## Calculated ionisation energy, minimum direct gap and mean nearest-neighbour distance for films with (100) faces

Below you will find ionisation energy, minimum direct gap and mean nearest-neighbour distance of 14 films with (100) faces. The numbers come from r2SCAN calculations run in VASP.

| crystal | crystal structure | film | ionisation energy (eV) | minimum direct gap (eV) | mean nearest-neighbour distance (Å) |
|---|---|---|---|---|---|
| Cs2PdI6(100) | I4/mmm | 13.3 Å | 6.2 | 0.724 | 2.98 |
| Tl2CdGeTe4(100) | I-42m | 8.3 Å | 5.6 | 1.355 | 2.85 |
| MgHg2Te3(100) | I-4m2 | 6.9 Å | 5.3 | 1.290 | 2.78 |
| AlIn2Sb3(100) | I-4m2 | 4.5 Å | 5.1 | 1.341 | 2.72 |
| Al2Ga3Sb5(100) | Imm2 | 8.7 Å | 4.9 | 0.935 | 2.65 |
| CdHgS2(100) | Pca2_1 | 3.6 Å | 5.7 | 1.724 | 2.46 |
| AlGa4As5(100) | Imm2 | 6.0 Å | 5.3 | 0.812 | 2.44 |
| Zn2CdSeS2(100) | I-4m2 | 7.9 Å | 6.1 | 2.289 | 2.35 |
| In2AsN(100) | Pmn2_1 | 3.9 Å | 5.3 | 1.875 | 2.19 |
| Si4SnC(100) | Imm2 | 3.6 Å | 5.1 | 1.340 | 2.08 |
| HfO2(100) | C2/m | 12.6 Å | 5.9 | 4.205 | 1.97 |
| MgSb2O6(100) | P4_2/mnm | 9.5 Å | 8.6 | 2.300 | 1.96 |
| GeO2(100) | rutile | 4.4 Å | 9.0 | 3.398 | 1.82 |
| BSbO4(100) | I-4 | 7.2 Å | 6.9 | 3.498 | 1.52 |

For mean nearest-neighbour distance, the range runs from 1.52 Å for BSbO4(100) up to 2.98 Å for Cs2PdI6(100). Sorting by minimum direct gap mostly sorts by mean nearest-neighbour distance in reverse: crystals with a larger minimum direct gap generally show a smaller mean nearest-neighbour distance. Tl2CdGeTe4(100) and AlGa4As5(100) are a case where it does not hold. Tl2CdGeTe4(100) has 1.355 eV for minimum direct gap and AlGa4As5(100) has 0.812 eV, yet the mean nearest-neighbour distance of Tl2CdGeTe4(100) is larger, at 2.85 Å against 2.44 Å. Although AlIn2Sb3(100) and Si4SnC(100) nearly match in minimum direct gap, at 1.341 eV and 1.340 eV, they are well apart in mean nearest-neighbour distance, at 2.72 Å and 2.08 Å.